### Table: minimum direct gaps of crystals that contain oxygen

Calculations with G0W0@r2SCAN in VASP 6.6.1 gave the minimum direct gaps listed here. The table holds 11 crystals that contain oxygen. The crystal structures were relaxed beforehand with r2SCAN. The mean atomic mass does not depend on the method. It follows from the formula.

```
crystal     structure  minimum direct gap (eV)  mean atomic mass (u)
BaTiAl2O6      P4/mmm                      1.6                  33.5
Sr2Sb2S3O2       C2/m                      2.1                  60.8
ZrTiPb2O6      P4/mmm                      2.9                  64.9
Hf3TiO8          Cmmm                      3.2                  59.3
BaZrAl2O6      P4/mmm                      3.6                  37.9
BaHfAl2O6      P4/mmm                      4.2                  46.6
Na2TaNbO6          R3                      4.4                  41.6
GaSnBO4          Pnma                      4.6                  37.6
SrO         rock salt                      5.3                  51.8
HfO2           P2_1/c                      5.9                  70.2
ZnSiO3            R-3                      6.8                  28.3
```

Mean atomic mass does not tell us much about minimum direct gap here. There is no clear pattern. Consider BaTiAl2O6 1.6 eV, BaZrAl2O6 3.6 eV, BaHfAl2O6 4.2 eV. Here the minimum direct gap increases with each step down the group. The minimum direct gap ranges from 1.6 eV for BaTiAl2O6 to 6.8 eV for ZnSiO3.